# Calculated band gap, density of states near the Fermi level and surface energy of films that contain phosphorus

For 9 films that contain phosphorus, the band gap, density of states near the Fermi level and surface energy were calculated with PBEsol. The program used was the unnamed code. The table below shows the results.

| crystal | crystal structure | film | band gap (eV) | DOS within 0.2 eV of the Fermi level (states/eV per atom) | surface energy (J/m²) |
|---|---|---|---|---|---|
| CaZnNiP2(100) | I-4m2 | 5.8 Å | 0.0 | 0.448 | 0.976 |
| Ni2AsP(11-20) | P-6m2 | 5.2 Å | 0.0 | 0.677 | 1.314 |
| Hf2AsP(11-20) | P6_3/mmc | 7.4 Å | 0.0 | 0.548 | 1.891 |
| SrPdP(11-20) | P6_3/mmc | 8.2 Å | 0.0 | 0.713 | 1.173 |
| MgCu4P2(001) | P4_2/mnm | 3.7 Å | 0.0 | 0.179 | 0.979 |
| Li2AuP(0001) | P6_3/mmc | 15.5 Å | 0.0 | 0.077 | 0.450 |
| ThNi2P2(100) | P4/nmm | 8.1 Å | 0.0 | 0.485 | 1.410 |
| CuPSe(001) | Pnma | 8.0 Å | 0.0 | 0.526 | 1.130 |
| MnFeP2(010) | Pmn2_1 | 15.5 Å | 0.0 | 0.749 | 2.970 |

The surface energy is highest for MnFeP2(010), at 2.970 J/m², and lowest for Li2AuP(0001), at 0.450 J/m². As a rule of thumb for this table, the higher the density of states near the Fermi level, the higher the surface energy. Not every pair of crystals follows it. SrPdP(11-20) and Hf2AsP(11-20) do not follow this tendency. SrPdP(11-20) has the higher density of states near the Fermi level (0.713 states/eV per atom against 0.548 states/eV per atom), but its surface energy is lower (1.173 J/m² against 1.891 J/m²).